The values below are calculated with PET-OMAD-S in UPET and cover the elastic constant C11, Poisson's ratio, formation energy and longitudinal speed of sound of 9 crystals of space group P3m1 that contain sulfur.

| crystal | C11 (GPa) | Poisson's ratio | formation energy (eV/atom) | longitudinal speed of sound (km/s) |
|---|---|---|---|---|
| Hg3SeS2 | 78.47 | 0.38 | −0.19 | 3.058 |
| ZnHgS2 | 89.39 | 0.35 | −0.47 | 3.900 |
| Cd6Te2SeS3 | 68.98 | 0.36 | −0.50 | 3.595 |
| Zn4Te2SeS | 90.37 | 0.30 | −0.52 | 4.090 |
| Zn2CdHgS4 | 90.75 | 0.34 | −0.59 | 4.209 |
| ZnCd5SeS5 | 82.68 | 0.36 | −0.63 | 4.123 |
| MgCdHgS3 | 83.66 | 0.38 | −0.74 | 3.963 |
| Zn3BeSeS3 | 126.23 | 0.29 | −0.82 | 5.427 |
| MgZnCd2S4 | 86.65 | 0.36 | −0.86 | 4.647 |

The formation energy ranges from −0.86 eV/atom for MgZnCd2S4 to −0.19 eV/atom for Hg3SeS2. The data show a broad trend in which the longitudinal speed of sound is lower where the formation energy is higher. Zn2CdHgS4 departs from this trend: its formation energy is higher than that of MgCdHgS3 (−0.59 eV/atom against −0.74 eV/atom), yet its longitudinal speed of sound is higher (4.209 km/s against 3.963 km/s).

Some of these crystals exist only on paper, and calculations of this kind do not tell whether the others can be made.